This table holds calculated maximum zone-centre phonon frequency without LO shift, Poisson's ratio and shear modulus for 9 crystals of space group P4/mmm. I ran the calculations in MACE at the MACE-MPA-0 level.

| crystal | max. phonon at Γ, no LO shift (cm⁻¹) | Poisson's ratio | shear modulus (GPa) |
|---|---|---|---|
| CoPt | 190 | 0.296 | 112 |
| SrHfAl2O6 | 827 | 0.256 | 107 |
| ZrVN2 | 481 | 0.309 | 101 |
| TiCrN2 | 415 | 0.318 | 87 |
| LaYTi2O6 | 638 | 0.336 | 78 |
| CaNb2PbO6 | 604 | 0.365 | 51 |
| AgPd2Sn | 172 | 0.352 | 35 |
| SrCu3O4 | 535 | 0.310 | 33 |
| MgGa6Pd | 233 | 0.439 | 7 |

I find that a higher shear modulus usually goes with a lower Poisson's ratio here. I note LaYTi2O6 and SrCu3O4 as one departure from the rule. The shear modulus of LaYTi2O6 (78 GPa) is higher than that of SrCu3O4 (33 GPa), and still its Poisson's ratio, 0.336, is higher than 0.310. Of the crystals listed, MgGa6Pd has the highest Poisson's ratio (0.439) and SrHfAl2O6 the lowest Poisson's ratio (0.256).